Listed here are the minimum optical phonon frequency and lattice parameter a of 7 crystals of space group P2 that contain chlorine, each value calculated with PET-OMat-S+D3(BJ) in UPET 0.3.1.

| crystal | min. optical phonon at Γ (cm⁻¹) | a (Å) |
|---|---|---|
| ScTaCl8 | 44 | 6.1113 |
| TaGaCl8 | 49 | 5.6889 |
| HfSnCl8 | 40 | 6.1879 |
| HfVCl8 | 41 | 6.0184 |
| TaAlCl8 | 50 | 5.6679 |
| ZrHfCl8 | 41 | 6.1934 |
| TaInCl8 | 44 | 5.9261 |

Of the crystals listed, ZrHfCl8 has the largest lattice parameter a (6.1934 Å) and TaAlCl8 the smallest lattice parameter a (5.6679 Å). In most pairs of crystals, the one with the larger lattice parameter a has the lower minimum optical phonon frequency. One deviation concerns ScTaCl8 and HfVCl8: with 6.1113 Å against 6.0184 Å, ScTaCl8 has the larger lattice parameter a, yet its minimum optical phonon frequency, 44 cm⁻¹, is higher than the 41 cm⁻¹ of HfVCl8.